# Elastic constant C11, maximum zone-centre phonon frequency without LO shift and mean nearest-neighbour distance for a set of crystals that contain tellurium

Calculated with PET-OMat-S in UPET 0.3.1, the elastic constant C11, maximum zone-centre phonon frequency without LO shift and mean nearest-neighbour distance of 9 crystals that contain tellurium are collected in the table below.

| crystal | C11 (GPa) | max. phonon at Γ, no LO shift (cm⁻¹) | mean nearest-neighbour distance (Å) |
|---|---|---|---|
| LuTlTe2 (R-3m) | 56.4 | 131 | 3.1638 |
| CdSn2Te2Se (P3m1) | 49.0 | 144 | 2.9964 |
| W5Te8 (P-3m1) | 102.3 | 203 | 2.7285 |
| FeBiTe3 (cubic perovskite) | 78.1 | 218 | 2.7712 |
| Mg4HgTe5 (I-4) | 44.4 | 253 | 2.8252 |
| MgZn2Hg3Te6 (P3m1) | 56.0 | 260 | 2.7816 |
| Mg6CdTe4Se3 (R3m) | 58.1 | 299 | 2.6981 |
| Zn3Cd2Te2S3 (R3m) | 69.6 | 305 | 2.5176 |
| Fe3TeO6 (R3) | 214.6 | 609 | 2.0312 |

At the top of the maximum zone-centre phonon frequency without LO shift range sits Fe3TeO6 with 609 cm⁻¹. At the bottom is LuTlTe2 with 131 cm⁻¹. As a general tendency, a higher maximum zone-centre phonon frequency without LO shift goes with a smaller mean nearest-neighbour distance in this table. Compare Mg4HgTe5 with W5Te8. The maximum zone-centre phonon frequency without LO shift of Mg4HgTe5 is higher (253 cm⁻¹ against 203 cm⁻¹), yet its mean nearest-neighbour distance (2.8252 Å) is larger than that of W5Te8 (2.7285 Å).